The table below gives the refractive index and elastic constant C12 of 12 crystals of space group P6_3/mmc, which I calculated with PBEsol in VASP 6.6.1.

| crystal | long-wavelength refractive index | C12 (GPa) |
|---|---|---|
| KLiTe | 2.12 | 12.98 |
| AlAuS2 | 2.84 | 39.63 |
| LiYO2 | 1.86 | 62.27 |
| YAgO2 | 2.26 | 63.31 |
| YAuO2 | 2.39 | 67.86 |
| YCuO2 | 2.24 | 68.43 |
| LaCuO2 | 2.22 | 71.96 |
| AlCuO2 | 2.38 | 76.93 |
| LiNbO2 | 2.92 | 119.57 |
| GaBiO3 | 2.45 | 124.07 |
| ScAlO3 | 2.03 | 149.74 |
| ScInO3 | 2.16 | 171.84 |

There is no evident tendency linking refractive index and elastic constant C12 among these entries. The series YCuO2 2.24, YAgO2 2.26, YAuO2 2.39 changes only one element, down the group, and the refractive index increases each time. With refractive index values of 2.12 and 2.16, KLiTe and ScInO3 are almost equal in this respect, yet their elastic constant C12 differs clearly: 12.98 GPa against 171.84 GPa.